# Survey of maximum shift of a host atom and outward shift of the neighbours in point defects in crystals that contain phosphorus

Using VASP with PBEsol, we computed the maximum shift of a host atom and outward shift of the neighbours for a set of 14 point defects in crystals that contain phosphorus, listed in the table that follows.

```
crystal,crystal structure,defect,max. shift of a host atom (Å),mean outward shift of neighbours (Å)
MoP,P6_3/mmc,"Mo vacancy (site 2 of 2), cell of 31 atoms",0.077,-0.08
In3SbAsP,P3m1,"P-on-As antisite, cell of 24 atoms",0.086,-0.06
Al4SbAs2P,Pmm2,"P-on-Al antisite (next to 2 As, 1 P and 1 Sb), cell of 32 atoms",0.106,0.04
In3AsP2,P-3m1,"P vacancy, cell of 23 atoms",0.124,0.11
TaNbAsP,Cm,"As-on-Nb antisite (next to 2 As and 4 P), cell of 36 atoms",0.149,0.03
Ga3SbP2,P3m1,"Sb-on-P antisite (site 2 of 2), cell of 24 atoms",0.182,0.17
Al5As2P3,R3m,"Al-on-As antisite (site 2 of 2), cell of 30 atoms",0.213,0.08
AlGaInP3,Cm,"In-on-P antisite (next to 2 Al, 1 Ga and 1 In), +1.6% biaxial strain in the (100) plane, cell of 36 atoms",0.253,0.20
GaInP2,R3m,"In-on-P antisite (next to 1 Ga and 3 In), cell of 28 atoms",0.280,0.16
GaIn5P6,P-4m2,"P vacancy (site 1 of 3), cell of 23 atoms",0.398,-0.19
B5P4N,Cm,"B vacancy (site 3 of 5), cell of 29 atoms",0.405,0.17
GaIn5As5P,P3m1,"As vacancy (site 5 of 5), cell of 35 atoms",0.456,-0.36
In2SbP,R3m,"In vacancy (next to 1 P and 3 Sb), cell of 31 atoms",0.551,-0.49
Al3InPN3,Cm,"N vacancy (site 2 of 3), cell of 23 atoms",1.331,0.07
```

The outward shift of the neighbours does not follow the maximum shift of a host atom in any obvious way here. The largest outward shift of the neighbours belongs to the In-on-P antisite in AlGaInP3 and the smallest outward shift of the neighbours to the In vacancy in In2SbP, with 0.20 Å and -0.49 Å respectively.